Table of crystals that contain tungsten with maximum zone-centre phonon frequency without LO shift, volume per atom, formation energy and shear modulus

What follows is a table of 15 crystals that contain tungsten. The maximum zone-centre phonon frequency without LO shift, volume per atom, formation energy and shear modulus in it were calculated at the PET-OMAD-S level with UPET 0.3.1.

| crystal | structure | max. phonon at Γ, no LO shift (cm⁻¹) | volume per atom (Å³) | formation energy (eV/atom) | shear modulus (GPa) |
|---|---|---|---|---|---|
| TaW2Si3Ge3 | Cm | 375 | 14.5 | -0.267 | 139.21 |
| WSiC2 | Cm | 813 | 11.5 | 0.308 | 85.60 |
| WSiGe | Cmmm | 384 | 14.1 | -0.211 | 153.33 |
| WSiGe | Pmc2_1 | 435 | 14.8 | -0.216 | 129.39 |
| WMo5N6 | C2/m | 629 | 9.8 | -0.588 | 202.78 |
| HfPdWSi | Pmmm | 299 | 15.6 | -0.357 | 80.78 |
| AgPtW2 | Pmm2 | 210 | 15.4 | 0.230 | 97.50 |
| Zr2HfWC4 | Cm | 685 | 11.8 | -0.759 | 163.79 |
| PtWMo2 | P4/mmm | 221 | 15.2 | -0.065 | 110.75 |
| Ti2AlW | P4_2/mmc | 322 | 15.6 | -0.171 | 62.80 |
| WMo2 | I4/mmm | 260 | 15.5 | -0.005 | 102.93 |
| HfW3Si8 | Cmmm | 395 | 13.9 | -0.422 | 139.84 |
| HfTaWC3 | I4mm | 686 | 11.1 | -0.515 | 139.54 |
| W5MoN6 | Imm2 | 526 | 10.1 | -0.339 | 115.86 |
| W6Mo | C2/m | 228 | 15.7 | -0.002 | 115.11 |

As a rough rule, crystals with a larger volume per atom here tend to have a lower maximum zone-centre phonon frequency without LO shift, though not in every case. Ti2AlW and PtWMo2 go against the trend. The volume per atom is larger for Ti2AlW (15.6 Å³ versus 15.2 Å³), but the maximum zone-centre phonon frequency without LO shift of Ti2AlW (322 cm⁻¹) is higher than that of PtWMo2 (221 cm⁻¹).